This table gives calculated values of density and volume per atom for 19 crystals of space group P6/mmm that contain silicon. The calculations were done with PBE in the unnamed code. The mean atomic mass is included for comparison. It follows from the formula rather than from the calculations.

| crystal | density (g/cm³) | volume per atom (Å³) | mean atomic mass (u) |
|---|---|---|---|
| ScSi4O | 3.101 | 15.47 | 28.88 |
| SiGe3 | 5.589 | 18.27 | 61.49 |
| ZrRuSi4 | 5.655 | 14.91 | 50.77 |
| Si4S | 2.541 | 18.87 | 28.88 |
| WSi3C2 | 5.665 | 14.27 | 48.69 |
| Si2Br3 | 2.788 | 35.25 | 59.18 |
| SiBN2 | 2.690 | 10.32 | 16.73 |
| Zn2SiN3 | 3.607 | 15.41 | 33.48 |
| Si2Ge | 4.368 | 16.32 | 42.93 |
| TaWSi4 | 5.171 | 25.54 | 79.52 |
| TiSi2 | 4.073 | 14.14 | 34.68 |
| GaSi3S2 | 2.550 | 23.67 | 36.35 |
| SiC | 3.217 | 10.35 | 20.05 |
| Ti2SiGe2 | 3.545 | 25.21 | 53.82 |
| Ta2SiI2 | 6.394 | 33.44 | 128.76 |
| Ni2Si | 7.138 | 11.28 | 48.49 |
| Fe4Si | 4.779 | 17.48 | 50.29 |
| Nb2SiB2 | 5.376 | 14.55 | 47.10 |
| Rb3Si2 | 2.372 | 43.77 | 62.51 |

There is a tendency here: the higher the mean atomic mass, the larger the volume per atom. It does not hold for every pair. Compare WSi3C2 with Si4S. Although WSi3C2 has the higher mean atomic mass of the two (48.69 u and 28.88 u), its volume per atom of 14.27 Å³ is smaller than the 18.87 Å³ of Si4S. Although SiGe3 and Rb3Si2 are almost level in mean atomic mass (61.49 u against 62.51 u), the volume per atom of SiGe3 is 18.27 Å³ and that of Rb3Si2 is 43.77 Å³. Of the crystals in the table, Rb3Si2 has the largest volume per atom, at 43.77 Å³, and SiBN2 has the smallest, at 10.32 Å³.